Below are minimum direct gap and formation energy for 9 crystals of three elements. All numbers come from our own PBE calculations in CP2K 2026.2.

```
crystal          minimum direct gap (eV)  formation energy (eV/atom)
Li4AgCl5 (R-3m)                    3.304                      −1.594
Sc2GaN3 (P-3m1)                    2.004                      −1.318
ZrTi3O8 (Cmmm)                     1.976                      −3.079
WMoO6 (Pmm2)                       0.730                      −2.084
CuBiBr4 (Cmmm)                     0.681                      −0.608
GaInP2 (R3m)                       0.466                      −0.336
HfSnS4 (I4_1/a)                    0.438                      −0.828
Zn3CdO4 (P-43m)                    0.291                      −1.277
Si4GeSn (P3m1)                     0.246                       0.125
```

Among these crystals, Li4AgCl5 shows the largest minimum direct gap (3.304 eV), while Si4GeSn shows the smallest (0.246 eV). We see a general tendency for a larger minimum direct gap to go with a lower formation energy.

Not every pair follows the pattern. For Li4AgCl5 and ZrTi3O8, the minimum direct gaps are 3.304 eV and 1.976 eV, so Li4AgCl5 has the larger minimum direct gap, yet the formation energies are −1.594 eV/atom and −3.079 eV/atom, and the formation energy of Li4AgCl5 is the higher one. The minimum direct gap hardly separates Sc2GaN3 (2.004 eV) from ZrTi3O8 (1.976 eV). The formation energy does, with −1.318 eV/atom against −3.079 eV/atom.